For 8 crystals of three elements I calculated the volume per atom, net spin moment per atom and formation energy with PBE+U in VASP 6.6.1. The results are in the table that follows.

| crystal | structure | volume per atom (Å³) | net moment per atom (μB) | formation energy (eV/atom) |
|---|---|---|---|---|
| GdRh2As2 | P4/nmm | 18.1 | 1.431 | −0.86 |
| SrEu4Br10 | R-3m | 34.3 | 1.867 | −2.45 |
| V5Hg3O14 | P31m | 15.6 | 0.023 | −1.81 |
| LaMn3F15 | R3m | 14.2 | 0.158 | −2.78 |
| V3TlO8 | P2_1/m | 15.2 | 0.000 | −2.20 |
| Ni6PbO8 | I4/m | 14.1 | 0.000 | −0.98 |
| Eu4Au9Pd13 | P-6m2 | 20.6 | 1.081 | −0.29 |
| GdMn6Ge6 | P6/mmm | 14.7 | 0.378 | −0.29 |

I see a tendency for the net spin moment per atom to follow the volume per atom: where the volume per atom is larger, the net spin moment per atom is mostly larger too. I find that V5Hg3O14 and GdMn6Ge6 break the tendency. V5Hg3O14 has the larger volume per atom (15.6 Å³ to 14.7 Å³), while its net spin moment per atom, 0.023 μB, is smaller than that of GdMn6Ge6, 0.378 μB. I find the largest volume per atom for SrEu4Br10, 34.3 Å³, and the smallest volume per atom for Ni6PbO8, 14.1 Å³.